# Computed electronic permittivity and band gap of crystals of two elements

Below are calculated electronic permittivity and band gap for 10 crystals of two elements. The calculations used LDA and ran in Quantum ESPRESSO. The structures themselves were not relaxed here. That was done before, with r2SCAN. LDA tends to give band gaps that are smaller than the measured values.

| crystal | electronic relative permittivity | band gap (eV) |
|---|---|---|
| AlP (zinc blende) | 8.414 | 1.5 |
| SiC (zinc blende) | 6.966 | 1.3 |
| GaN (wurtzite) | 5.806 | 2.0 |
| Ge3N4 (I-43d) | 5.703 | 1.9 |
| Mg2C3 (Pnnm) | 5.595 | 1.6 |
| AlN (zinc blende) | 4.584 | 3.2 |
| Nb2O5 (C2/m) | 4.339 | 2.6 |
| LiO (P6_3/mmc) | 3.188 | 2.1 |
| BeO (wurtzite) | 3.116 | 7.7 |
| LiF (rock salt) | 2.094 | 9.1 |

In most cases, the crystal with the larger band gap has the lower electronic permittivity. The tendency does not hold for GaN and Mg2C3. With 2.0 eV against 1.6 eV, GaN has the larger band gap, but with 5.806 against 5.595, its electronic permittivity is higher. At the top for electronic permittivity stands AlP, with 8.414. At the bottom stands LiF, with 2.094. On average, the electronic permittivity is 3.548 for the 3 crystals that contain oxygen, and 5.595 for the others.